Densities of states near the Fermi level of crystals that contain oxygen

I ran LDA calculations in Quantum ESPRESSO 7.5 on 16 crystals that contain oxygen to get their densities of states near the Fermi level. The table gives the results. Before these calculations I relaxed the structures with PBE. The mean atomic mass is determined by the formula and is not a computed result.

| crystal | DOS within 0.2 eV of the Fermi level (states/eV per atom) | mean atomic mass (u) |
|---|---|---|
| Ba3CaP2O (P4/mmm) | 0.23 | 75.7 |
| Tl2CO (P3m1) | 0.23 | 109.2 |
| NbFePb2O6 (P4/mmm) | 0.28 | 65.9 |
| Mg2CuGeO4 (Cm) | 0.34 | 31.1 |
| Li4MoO4 (I4/m) | 0.34 | 20.9 |
| Ba2TiMoO6 (Fm-3m) | 0.35 | 51.4 |
| Sr2TiRuO6 (P4/mmm) | 0.38 | 42.0 |
| VCdSO2 (P4/mmm) | 0.47 | 45.5 |
| FeNiC2O6 (R-3) | 0.49 | 23.5 |
| CoAsO3 (P4mm) | 0.50 | 36.4 |
| TaWO4 (Cmmm) | 0.51 | 71.5 |
| Zn3CuO4 (Pm) | 0.55 | 40.5 |
| Sr2IrO4 (I4/mmm) | 0.55 | 61.6 |
| Sr2ZnOsO6 (P4/mmm) | 0.61 | 52.7 |
| TiWO4 (Cmmm) | 0.62 | 49.3 |
| HfWO4 (P4/mmm) | 0.77 | 71.1 |

The mean atomic mass hardly differs between TaWO4 (71.5 u) and HfWO4 (71.1 u), while the density of states near the Fermi level does, 0.51 states/eV per atom against 0.77 states/eV per atom. As far as I can tell, the mean atomic mass and the density of states near the Fermi level vary independently in this table. The 3 crystals that contain tungsten have a mean density of states near the Fermi level of 0.63 states/eV per atom, the others one of 0.41 states/eV per atom.

Calculations like these do not show whether all of these crystals can be made, and some of them exist only on paper.